The table below contains 21 crystals of three elements. For each of them it gives the maximum zone-centre phonon frequency without LO shift, shear modulus and formation energy, which were calculated with PET-MAD-S 1.6 using UPET.

```
crystal             max. phonon at Γ, no LO shift (cm⁻¹)  shear modulus (GPa)  formation energy (eV/atom)
NaAgBr2 (P3m1)                                    206.08                   12                     −1.2233
HfGeN2 (C2/m)                                     822.25                   81                     −0.9055
La3AgIr8 (R3m)                                    231.59                   51                     −0.5210
Na2Li3F5 (I4/mmm)                                 595.42                   32                     −3.0508
Li2AgF3 (P6_3/mcm)                                533.52                   18                     −2.4310
CdPdP4 (Pc)                                       455.54                   31                     −0.2011
VWSi2 (Pmmm)                                      411.58                   88                     −0.0526
Si7SnC8 (R3m)                                     921.53                  155                     −0.1265
LiIn2Cu3 (P-3m1)                                  314.41                   13                      0.0739
MgAgP (P4/nmm)                                    333.39                   35                     −0.3539
AgInTe2 (P-4m2)                                   171.59                   12                     −0.3732
ZrTi2N3 (P2/m)                                    584.85                  146                     −1.9289
Sn4Se5S3 (Cm)                                     303.87                   24                     −0.4519
CuPSe (Pnma)                                      415.25                   32                     −0.1991
ZrHf5N6 (P-62m)                                   635.03                  177                     −1.9225
Cd5TeS4 (R-3m)                                    277.43                   30                     −0.6611
TiTaSi2 (Pmm2)                                    436.16                   75                     −0.3766
La4Bi3Sb (Pm-3m)                                  100.76                   24                     −1.3366
HfTi3Si8 (C222)                                   405.91                  105                     −0.4965
ZrW2C3 (P-3m1)                                    628.25                  147                     −0.2447
LuSc2F9 (Cmmm)                                    621.30                   38                     −4.3020
```

In most cases, a crystal whose maximum zone-centre phonon frequency without LO shift is higher also has a shear modulus that is higher, although there are exceptions. Li2AgF3 and La3AgIr8 go against this tendency. The maximum zone-centre phonon frequency without LO shift of Li2AgF3 (533.52 cm⁻¹) is higher than that of La3AgIr8 (231.59 cm⁻¹), yet its shear modulus (18 GPa) is lower than the shear modulus of La3AgIr8 (51 GPa). The mean maximum zone-centre phonon frequency without LO shift is 680.71 cm⁻¹ for the 3 crystals that contain nitrogen and 409.09 cm⁻¹ for all the others. Although ZrW2C3 and LuSc2F9 are almost equal in maximum zone-centre phonon frequency without LO shift (628.25 cm⁻¹ against 621.30 cm⁻¹), the shear modulus of ZrW2C3 is 147 GPa and that of LuSc2F9 is 38 GPa.